The table lists longitudinal speed of sound, bulk modulus and mean nearest-neighbour distance for 13 crystals that contain strontium. All values were calculated with PBEsol in Quantum ESPRESSO.

| crystal | structure | longitudinal speed of sound (km/s) | bulk modulus (GPa) | mean nearest-neighbour distance (Å) |
|---|---|---|---|---|
| BaSrNiMoO6 | F-43m | 6.3 | 155 | 2.1056 |
| SrZrO3 | P4/mbm | 7.2 | 155 | 2.1875 |
| SrO | rock salt | 5.8 | 94 | 2.5588 |
| BaSr2O3 | P-3m1 | 5.3 | 87 | 2.6070 |
| SrHCl | P4/nmm | 4.6 | 44 | 2.6515 |
| Sr2SbF | P4/mmm | 4.2 | 41 | 2.7596 |
| BaSrCd4As4 | C2/m | 3.8 | 52 | 2.8105 |
| SrCaPCl | P4/mmm | 5.2 | 44 | 2.8467 |
| SrCa2S3 | P-3m1 | 6.0 | 59 | 2.8553 |
| SrCa2P2 | P-3m1 | 5.2 | 44 | 2.8931 |
| SrCa2Se3 | P-3m1 | 4.7 | 50 | 2.9712 |
| Sr4TeS3 | Pm-3m | 4.6 | 47 | 3.0789 |
| SrCa2Te3 | P-3m1 | 3.9 | 39 | 3.1792 |

Crystals with a higher bulk modulus mostly have a higher longitudinal speed of sound as well. BaSrCd4As4 and SrCaPCl go against the tendency. The bulk modulus is higher for BaSrCd4As4, at 52 GPa against 44 GPa. Its longitudinal speed of sound is still lower, at 3.8 km/s against 5.2 km/s. Each step down the group in SrCa2S3 59 GPa, SrCa2Se3 50 GPa, SrCa2Te3 39 GPa brings a drop in the bulk modulus.